Calculated density of states near the Fermi level, degree of spin polarisation near the Fermi level and maximum atomic spin moment are given here for 8 crystals that contain arsenic. The method is r2SCAN, and the program is the unnamed code. Relaxation of the structures was done separately, with PBEsol.

| crystal | structure | DOS within 0.2 eV of the Fermi level (states/eV per atom) | degree of spin polarisation (%) | max. spin moment of an atom (μB) |
|---|---|---|---|---|
| SmCoAsF | P4/nmm | 1.17 | 78.41 | 5.45 |
| KFe2As2 | I4/mmm | 0.57 | 17.11 | 1.39 |
| MnGaFeAs | P2_1 | 0.54 | 15.15 | 2.54 |
| Cr3MoAs4 | P2/m | 0.52 | 27.34 | 2.83 |
| MnCrAs2 | Pnnm | 0.48 | 21.49 | 3.28 |
| Cr3FeAs4 | P2/m | 0.44 | 27.75 | 2.69 |
| Mn3WAs2P2 | Pm | 0.41 | 0.36 | 2.55 |
| CaMnAsBr | Pmm2 | 0.06 | 19.78 | 4.45 |

Where the maximum atomic spin moment is larger, the degree of spin polarisation near the Fermi level is usually higher too. Compare CaMnAsBr with Cr3FeAs4. The maximum atomic spin moment of CaMnAsBr is larger: 4.45 μB against 2.69 μB. The degree of spin polarisation near the Fermi level of CaMnAsBr is lower: 19.78 % against 27.75 %. The comparison of Mn3WAs2P2 with KFe2As2 gives one more exception. The maximum atomic spin moment is 2.55 μB for Mn3WAs2P2 and 1.39 μB for KFe2As2, so Mn3WAs2P2 has the larger value. The degree of spin polarisation near the Fermi level is 0.36 % for Mn3WAs2P2 and 17.11 % for KFe2As2, which makes it lower for Mn3WAs2P2. Averaged over the 3 crystals that contain iron, the maximum atomic spin moment is 2.21 μB. Averaged over the others, it is 3.71 μB.